Computed elastic constant C12 and mean nearest-neighbour distance for crystals of space group P3m1 that contain germanium

The following table gives the elastic constant C12 and mean nearest-neighbour distance for 13 crystals of space group P3m1 that contain germanium. Every entry is the result of a MACE-MPA-0 calculation performed with MACE 0.3.16.

| crystal | C12 (GPa) | mean nearest-neighbour distance (Å) |
|---|---|---|
| MgGeN2 | 83 | 1.90 |
| Hg2SiGeN4 | 74 | 1.93 |
| HfSi3Ge2C2 | 83 | 2.15 |
| ZnGeAsP | 55 | 2.37 |
| Co5Pd3SiGe3 | 196 | 2.42 |
| Si4GeSn | 49 | 2.43 |
| Ge5Pb2C | 36 | 2.43 |
| Ni4Pt3SiGe3 | 150 | 2.44 |
| Ni2Pd5Si2Ge2 | 137 | 2.45 |
| SiGe4Sn | 45 | 2.47 |
| Pt7SiGe | 227 | 2.52 |
| Mo5Ge6Pb | 57 | 2.61 |
| AgAuPd2Ge2 | 127 | 2.63 |

For these crystals, mean nearest-neighbour distance and elastic constant C12 seem to vary independently of one another. Co5Pd3SiGe3 and Si4GeSn have nearly the same mean nearest-neighbour distance, 2.42 Å and 2.43 Å, but clearly different elastic constants C12: 196 GPa and 49 GPa. Of the crystals in the table, AgAuPd2Ge2 has the largest mean nearest-neighbour distance, 2.63 Å, and MgGeN2 the smallest, 1.90 Å.

Whether all of these crystals can be synthesised is not something these calculations reveal, and some of them exist only on paper.